Crystals of space group C2/m: calculated effective electron mass, mean nearest-neighbour distance, effective hole mass and density

In the table, calculated values of the effective electron mass, mean nearest-neighbour distance, effective hole mass and density are given for 8 crystals of space group C2/m. The calculations were performed with Quantum ESPRESSO at the PBEsol level.

| crystal | electron mass (mₑ) | mean nearest-neighbour distance (Å) | hole mass (mₑ) | density (g/cm³) |
|---|---|---|---|---|
| Mg2As2O7 | 0.4 | 1.773 | 1.332 | 3.9 |
| Sc3Al2N5 | 0.3 | 2.114 | 0.422 | 4.3 |
| Mg4ZnO5 | 0.3 | 2.103 | 1.218 | 4.3 |
| Sc3GaN4 | 0.3 | 2.184 | 0.463 | 5.0 |
| ZrSi2GeO8 | 0.9 | 1.828 | 1.489 | 5.1 |
| Sc4InN5 | 0.4 | 2.208 | 0.524 | 5.3 |
| Y6Sc4GaInN12 | 0.2 | 2.250 | 0.402 | 5.7 |
| Y5InN6 | 0.2 | 2.397 | 0.504 | 6.3 |

A tendency is observed for the mean nearest-neighbour distance to be larger where the density is higher. ZrSi2GeO8 goes against this: its density is higher than that of Sc3Al2N5 (5.1 g/cm³ against 4.3 g/cm³), yet its mean nearest-neighbour distance is smaller (1.828 Å against 2.114 Å). A mean density of 5.8 g/cm³ is obtained for the 3 crystals that contain indium, compared with 4.5 g/cm³ for the rest. Among the crystals listed, the density is highest for Y5InN6, at 6.3 g/cm³, and lowest for Mg2As2O7, at 3.9 g/cm³.